Listed below are 7 crystals with the cubic perovskite structure that contain oxygen with their band gap, bulk modulus, lattice parameter a and elastic constant C44, all calculated in SIESTA 5.4.2 with BLYP.

```
crystal,band gap (eV),bulk modulus (GPa),a (Å),C44 (GPa)
TaAgO3,1.812,196.1,4.028,64.71
NaTaO3,2.136,188.0,4.005,79.63
KTaO3,1.982,176.8,4.057,97.83
CaTiO3,1.833,171.3,3.919,98.57
PbTiO3,1.747,167.8,4.012,100.29
SrTiO3,1.773,165.6,3.978,110.03
BaTiO3,1.676,147.9,4.074,115.30
```

The highest elastic constant C44 is found for BaTiO3 and the lowest for TaAgO3, with 115.30 GPa and 64.71 GPa. Ranking the crystals by elastic constant C44 gives the sequence by bulk modulus turned around. Averaged over the 3 crystals that contain tantalum, the elastic constant C44 is 80.72 GPa, against 106.05 GPa for the rest. Down one group of the periodic table, the elastic constant C44 rises at every step: CaTiO3 98.57 GPa, SrTiO3 110.03 GPa, BaTiO3 115.30 GPa.

Calculations with BLYP usually give band gaps smaller than the measured ones.